### Calculated maximum shift of a host atom, outward shift of the neighbours and defect formation energy of point defects in crystals that contain vanadium

UPET was used with PET-OMAD-S to calculate the maximum shift of a host atom, outward shift of the neighbours and defect formation energy of 8 point defects in crystals that contain vanadium. The table gives the results.

| crystal | crystal structure | defect | max. shift of a host atom (Å) | mean outward shift of neighbours (Å) | defect formation energy (eV) |
|---|---|---|---|---|---|
| Ta2VN3 | P3 | V vacancy (6-fold site), cell of 35 atoms | 0.1 | 0.092 | 3.4 |
| TaV4Mo | F-43m | Mo-on-Ta antisite, cell of 24 atoms | 0.0 | -0.011 | 0.4 |
| TaV2MoC4 | C2/m | Mo vacancy, cell of 31 atoms | 0.1 | -0.035 | 2.8 |
| VW2N3 | P-6m2 | N vacancy (next to 6 W), cell of 23 atoms | 0.0 | -0.038 | 0.9 |
| VMoN2 | P-3m1 | Mo-on-V antisite, cell of 36 atoms | 0.1 | 0.056 | 1.5 |
| ZrV2 | cubic Laves | V-on-Zr antisite, cell of 24 atoms | 0.1 | -0.066 | 0.6 |
| TaNb3V2C6 | C2/m | V-on-Nb antisite (site 1 of 2), cell of 36 atoms | 0.1 | -0.053 | 0.3 |
| HfVN2 | P-6m2 | V vacancy, +2.4% biaxial strain in the (0001) plane, cell of 35 atoms | 0.2 | 0.146 | 2.9 |

In outward shift of the neighbours, the V vacancy in HfVN2 leads the table with 0.146 Å. The V-on-Zr antisite in ZrV2 comes last with -0.066 Å. The defect formation energy tends to follow the outward shift of the neighbours. It is mostly higher where the outward shift of the neighbours is larger. The Mo-on-Ta antisite in TaV4Mo is an exception. Its outward shift of the neighbours is larger than that of the N vacancy in VW2N3, -0.011 Å against -0.038 Å. Yet its defect formation energy is lower, 0.4 eV against 0.9 eV. Of the crystals listed, 4 contain nitrogen. Their outward shift of the neighbours averages 0.064 Å, against -0.041 Å for the others.